The table below lists the calculated shear modulus, Poisson's ratio, density and volume per atom of 14 crystals that contain silicon. All values were obtained with SevenNet-0 in SevenNet 0.13.0.

| crystal | structure | shear modulus (GPa) | Poisson's ratio | density (g/cm³) | volume per atom (Å³) |
|---|---|---|---|---|---|
| Si7GeC8 | R3m | 117 | 0.26 | 3.5 | 10.707 |
| HfCo2Si4Ge | Pm | 35 | 0.37 | 6.7 | 14.938 |
| V5CrSi2 | P-4m2 | 57 | 0.37 | 5.9 | 12.757 |
| ZnCdSi2O6 | C2/c | 40 | 0.29 | 4.6 | 11.829 |
| Mg2TiSiO6 | R3 | 83 | 0.29 | 3.7 | 9.783 |
| ZrVIrSi2 | I-4m2 | 29 | 0.42 | 8.3 | 15.536 |
| Pd6Si2Ge | P-62c | 25 | 0.43 | 9.5 | 14.926 |
| SiC | zinc blende | 119 | 0.26 | 3.2 | 10.492 |
| Si2N2O | Cmc2_1 | 89 | 0.23 | 2.7 | 12.177 |
| Ti2Co2SiGe | Pmn2_1 | 43 | 0.39 | 6.5 | 13.411 |
| Si2Ge3Sn | I-4m2 | 19 | 0.35 | 4.5 | 24.097 |
| Cs2SiF6 | Fm-3m | 4 | 0.36 | 3.6 | 20.665 |
| NiPtSi | I-4m2 | 28 | 0.43 | 11.0 | 14.240 |
| HfCoNiSi2 | I-4m2 | 44 | 0.38 | 8.7 | 13.520 |

For the 3 crystals that contain oxygen, the mean Poisson's ratio comes to 0.27, against 0.37 for all others. As a rule, though not without exceptions, a higher density goes along with a higher Poisson's ratio in this set. The trend does not hold for ZnCdSi2O6 and Cs2SiF6. Although the density of ZnCdSi2O6, 4.6 g/cm³, is higher than that of Cs2SiF6, 3.6 g/cm³, its Poisson's ratio is lower, at 0.29 against 0.36.